Crystals that contain tantalum: calculated minimum direct gaps

The minimum direct gaps in this table belong to 8 crystals that contain tantalum and result from calculations with LDA in FLEUR MaX-R8.1. All calculations use geometries relaxed beforehand with PBE. Unlike the other columns, the mean atomic mass comes from the chemical formula, not from a calculation.

```
crystal	structure	mean atomic mass (u)	minimum direct gap (eV)
Sr2TaInO6	C2/m	57	3.694
Ba2LaTaO6	C2/m	69	3.576
YTaO4	P-4m2	56	2.716
LaTaO4	P-4m2	64	2.586
Na2TaNbO6	R-3	42	2.217
LaTaPb2O6	C2/m	83	1.928
K2TaNbO6	Fm-3m	45	1.702
TaNbAl2Fe4	R-3m	69	0.225
```

This set of crystals shows no clear link between minimum direct gap and mean atomic mass. Averaged over the 3 crystals that contain niobium, the minimum direct gap comes to 1.381 eV. The other crystals give a mean of 2.900 eV.